Crystals that contain lead: density, mean nearest-neighbour distance and formation energy

This table holds calculated density, mean nearest-neighbour distance and formation energy for 15 crystals that contain lead. The method was PBEsol, and the unnamed program. The mean atomic mass in the table is not a result of the calculations. It follows directly from the chemical formula.

| crystal | density (g/cm³) | mean nearest-neighbour distance (Å) | formation energy (eV/atom) | mean atomic mass (u) |
|---|---|---|---|---|
| Si2SnPbC2 (Imm2) | 6.3 | 2.0787 | 0.2312 | 67.68 |
| Si7PbC8 (P3m1) | 4.6 | 1.8988 | 0.0614 | 31.24 |
| Ga2SnPbAs2P2 (Cm) | 6.6 | 2.5434 | -0.0364 | 84.64 |
| PtPbTeSe (P4/mmm) | 10.6 | 2.8555 | -0.0814 | 152.21 |
| Au4PbP10 (R3m) | 7.2 | 2.2877 | -0.1206 | 86.99 |
| HgPbTeS (P4/mmm) | 8.8 | 2.9140 | -0.2356 | 141.86 |
| Hg2SnPbS4 (Cmmm) | 8.0 | 2.7844 | -0.2973 | 106.92 |
| ZnPb6Se7 (R-3m) | 8.2 | 2.9730 | -0.4968 | 132.96 |
| Pb5TeSeS3 (R3m) | 8.0 | 3.0004 | -0.5093 | 133.88 |
| ZnPb6S7 (R-3m) | 7.5 | 2.8710 | -0.5276 | 109.50 |
| ZnCoPb2O4 (P4/mmm) | 8.5 | 2.0299 | -0.8736 | 75.34 |
| CsKPb2I6 (P4/mmm) | 4.6 | 3.3789 | -1.1013 | 134.78 |
| Sn2PbO4 (P4_2/mbc) | 6.8 | 2.1624 | -1.1305 | 72.66 |
| CsPbI3 (cubic perovskite) | 4.9 | 3.3895 | -1.1601 | 144.16 |
| MoPbO5 (Amm2) | 6.0 | 1.9250 | -1.3607 | 54.73 |

In general, the mean nearest-neighbour distance is larger where the mean atomic mass is higher. Compared with Pb5TeSeS3, PtPbTeSe has a higher mean atomic mass, 152.21 u against 133.88 u. Its mean nearest-neighbour distance, however, is smaller: 2.8555 Å against 3.0004 Å. The largest mean nearest-neighbour distance in the table is that of CsPbI3, at 3.3895 Å, and the smallest is that of Si7PbC8, at 1.8988 Å.